This section collects band gaps for 9 crystals of space group Cm. The values are results of rVV10 calculations carried out with Quantum ESPRESSO 7.5. These calculations start from structures that had previously been relaxed with r2SCAN. The mean atomic mass listed in the table is not a calculated result. It follows directly from the chemical formula.

```
crystal,mean atomic mass (u),band gap (eV)
AlGa2In3Sb6,103.45,0.0
AlGa2In3As6,80.03,0.0
Ge2TeSe,87.96,0.3
Pb2TeSe,155.24,0.6
AlIn5P6,65.58,0.8
Al5Ga3As8,58.97,1.0
Na3Y3Se5S,63.55,1.9
NaYSeS,55.73,2.0
AlGaB2N4,21.79,4.1
```

The band gap and the mean atomic mass tend to move in opposite directions: a larger band gap usually comes with a lower mean atomic mass. Against this trend, Pb2TeSe has a larger band gap than AlGa2In3As6 (0.6 eV versus 0.0 eV), and still the mean atomic mass of Pb2TeSe is higher: 155.24 u against 80.03 u. Averaged over the 3 crystals that contain indium, the band gap is 0.3 eV. For the remaining crystals the average is 1.6 eV.

The results here do not indicate whether every crystal listed can be made. Several may exist only on paper.